**Computed maximum gap near the Fermi level and maximum atomic spin moment for a set of lead-doped crystals**

The table lists the maximum gap near the Fermi level and maximum atomic spin moment of 9 lead-doped crystals, calculated with PBEsol in GPAW 26.7.0. The crystal structures were relaxed beforehand with PBE.

| crystal | crystal structure | defect | max. gap near the Fermi level (eV) | max. spin moment of an atom (μB) |
|---|---|---|---|---|
| BiFeO3 | R3c | Pb-doped, cell of 30 atoms | 0.3 | 3.628 |
| Al3GaO6 | R-3 | Pb-doped, cell of 40 atoms | 2.1 | 0.236 |
| AlGa3O6 | R3 | Pb-doped, cell of 40 atoms | 1.5 | 0.207 |
| Li2BrCl | P4/mmm | Pb-doped, cell of 32 atoms | 3.0 | 0.206 |
| Li2TaNbO6 | R3 | Pb-doped, cell of 40 atoms | 3.3 | 0.204 |
| K2NaCl3 | P-3m1 | Pb-doped, cell of 24 atoms | 3.4 | 0.191 |
| Al5GaN6 | P31m | Pb-doped, cell of 36 atoms | 1.8 | 0.130 |
| GaAlN2 | P3m1 | Pb-doped, cell of 36 atoms | 1.5 | 0.129 |
| ZnGa2S4 | I-4 | Pb-doped, cell of 35 atoms | 1.0 | 0.116 |

Of the crystals listed, Pb-doped BiFeO3 has the largest maximum atomic spin moment (3.628 μB) and Pb-doped ZnGa2S4 the smallest (0.116 μB). Knowing the maximum atomic spin moment of a crystal in this set gives little indication of its maximum gap near the Fermi level.